**Computed linear thermal expansion coefficient at 300 K, elastic constant C13 and elastic constant C44 of crystals that contain selenium**

This data set holds 12 crystals that contain selenium with their linear thermal expansion coefficient at 300 K, elastic constant C13 and elastic constant C44, all calculated with PET-OMAD-S using UPET 0.3.1.

| crystal | structure | linear thermal expansion at 300 K (×10⁻⁶/K) | C13 (GPa) | C44 (GPa) |
|---|---|---|---|---|
| BPSe4 | I-4 | 6.2 | 26.81 | 27.16 |
| MgZn2Se3 | P3m1 | 6.3 | 34.82 | 17.65 |
| MgBeSe2 | P3m1 | 7.2 | 31.22 | 21.43 |
| Al2CdSe4 | I-4 | 8.1 | 29.56 | 28.29 |
| ZrSiSe | P4/nmm | 9.5 | 71.71 | 77.57 |
| LiGaSe2 | I-42d | 10.4 | 33.15 | 25.16 |
| VSe | WC type | 10.6 | 91.81 | 117.70 |
| MgTiSe3 | R-3 | 14.3 | 45.64 | 27.39 |
| SnPb2Se3 | P-3m1 | 22.9 | 40.38 | 41.66 |
| LiBiSe2 | R-3m | 24.6 | 23.70 | 21.55 |
| NaYSe2 | R-3m | 25.4 | 20.26 | 21.74 |
| KCu2Se2 | I4/mmm | 28.1 | 28.29 | 16.92 |

No clear connection between the elastic constant C13 and the linear thermal expansion coefficient at 300 K appeared in these data. At the two ends of the range of linear thermal expansion coefficient at 300 K stood KCu2Se2 with 28.1 ×10⁻⁶/K and BPSe4 with 6.2 ×10⁻⁶/K.